Values of distance to the site's neighbours, substitution energy and density of states near the Fermi level calculated for vanadium-doped crystals

The distance to the site's neighbours, substitution energy and density of states near the Fermi level reported here for 12 vanadium-doped crystals are calculated values. They were obtained with the unnamed plane-wave code, using PBEsol.

| crystal | crystal structure | defect | mean distance to neighbours (Å) | substitution energy (eV) | DOS within 0.4 eV of the Fermi level (states/eV per atom) |
|---|---|---|---|---|---|
| TaN | WC type | V-doped, cell of 36 atoms | 2.186 | 0.21 | 0.072 |
| MnO2 | rutile | V-doped, cell of 24 atoms | 1.869 | -2.32 | 0.234 |
| TiNb2N3 | Cmcm | V-doped, cell of 24 atoms | 2.129 | 1.33 | 0.354 |
| TiMoN2 | C2/m | V-doped, cell of 32 atoms | 2.086 | -1.03 | 0.382 |
| Nb3S4 | P6_3/m | V-doped, cell of 28 atoms | 2.531 | 0.42 | 0.418 |
| TiAl2 | I4_1/amd | V-doped, cell of 24 atoms | 2.787 | 0.80 | 0.502 |
| TiNiSi2 | Pmmm | V-doped, cell of 32 atoms | 2.568 | 0.68 | 0.534 |
| Ti3Al8W | Amm2 | V-doped, cell of 36 atoms | 2.778 | 0.80 | 0.536 |
| GaMo2C | P6_3/mmc | V-doped, cell of 32 atoms | 2.015 | -0.85 | 0.590 |
| Ti2Rh | I4/mmm | V-doped, cell of 27 atoms | 2.845 | 0.53 | 0.623 |
| PtMo3 | Pm-3n | V-doped, cell of 32 atoms | 2.866 | -0.43 | 1.000 |
| Ta15W | Pm-3m | V-doped, cell of 32 atoms | 2.808 | 0.29 | 1.238 |

Where the density of states near the Fermi level is higher, the distance to the site's neighbours is mostly larger too. Counter to this tendency, the distance to the site's neighbours of V-doped GaMo2C (2.015 Å) is smaller than that of V-doped Nb3S4 (2.531 Å), even though the density of states near the Fermi level of V-doped GaMo2C is higher (0.590 states/eV per atom vs 0.418 states/eV per atom).

The defects considered carry no charge, and the pure elements were taken as the reservoirs for exchanged atoms.